# The densities of states near the Fermi level of crystals that contain scandium

This section turns to 9 crystals that contain scandium, whose densities of states near the Fermi level were computed with PBE as implemented in FLEUR MaX-R8.1 and are listed in the table that follows. The crystal structures used in these calculations had previously been relaxed with r2SCAN. The mean atomic mass requires no calculation, since it is fixed by the chemical formula alone.

| crystal | structure | mean atomic mass (u) | DOS within 0.2 eV of the Fermi level (states/eV per atom) |
|---|---|---|---|
| ScN | rock salt | 29 | 0.021 |
| NaSc2AgTe2Se2 | P4/mmm | 79 | 0.264 |
| ScRuGe | P-62m | 73 | 0.310 |
| ScCdGe | P6_3mc | 77 | 0.425 |
| ScGa2Ru | Heusler | 71 | 0.429 |
| KScNb2O6 | P4/mmm | 37 | 0.486 |
| ScCd2 | cubic Laves | 90 | 1.127 |
| Lu3Sc5Te | P-62m | 97 | 1.155 |
| Lu3Sc5Se | P-62m | 92 | 1.245 |

The highest density of states near the Fermi level in the table is found for Lu3Sc5Se, namely 1.245 states/eV per atom, and the lowest for ScN, namely 0.021 states/eV per atom. As a rough tendency, rather than a strict rule, the mean atomic mass is higher for those crystals whose density of states near the Fermi level is higher. An exception can be seen in KScNb2O6 compared with NaSc2AgTe2Se2, since KScNb2O6 has a higher density of states near the Fermi level (0.486 states/eV per atom as opposed to 0.264 states/eV per atom) but a lower mean atomic mass (37 u as opposed to 79 u).